## Data on density of states near the Fermi level and Fermi velocity for crystals of the CsCl type

This table gives the density of states near the Fermi level and Fermi velocity of 14 crystals of the CsCl type. Every value was computed with LDA (VWN) using FLEUR MaX-R8.1. Prior to these calculations, PBE was used to relax the structures.

```
crystal  DOS within 0.2 eV of the Fermi level (states/eV per atom)  mean Fermi velocity (×10⁵ m/s)
FeRu                                                         1.427                           3.646
VRu                                                          1.649                           2.904
InSb                                                         0.596                          11.363
TiRu                                                         0.273                           6.607
GaCo                                                         0.643                           2.526
MnPd                                                         0.591                           5.762
AlPd                                                         0.321                          10.455
InRh                                                         0.606                           3.888
FeNi                                                         1.716                           2.469
ZrCu                                                         1.396                           2.966
TiNi                                                         1.439                           3.320
AlCo                                                         0.461                           3.125
AlRu                                                         0.803                           5.522
FeCo                                                         0.811                           3.509
```

FeNi has the highest density of states near the Fermi level in the table, at 1.716 states/eV per atom, and TiRu the lowest, at 0.273 states/eV per atom. As a rule, though not always, the entries with a higher density of states near the Fermi level show a lower Fermi velocity.

For AlRu (density of states near the Fermi level 0.803 states/eV per atom, Fermi velocity 5.522 ×10⁵ m/s) and AlCo (density of states near the Fermi level 0.461 states/eV per atom, Fermi velocity 3.125 ×10⁵ m/s), the tendency fails: the higher density of states near the Fermi level belongs to AlRu, yet its Fermi velocity is higher. FeRu is another exception: its density of states near the Fermi level is higher than that of GaCo (1.427 states/eV per atom vs. 0.643 states/eV per atom), yet its Fermi velocity is higher (3.646 ×10⁵ m/s vs. 2.526 ×10⁵ m/s).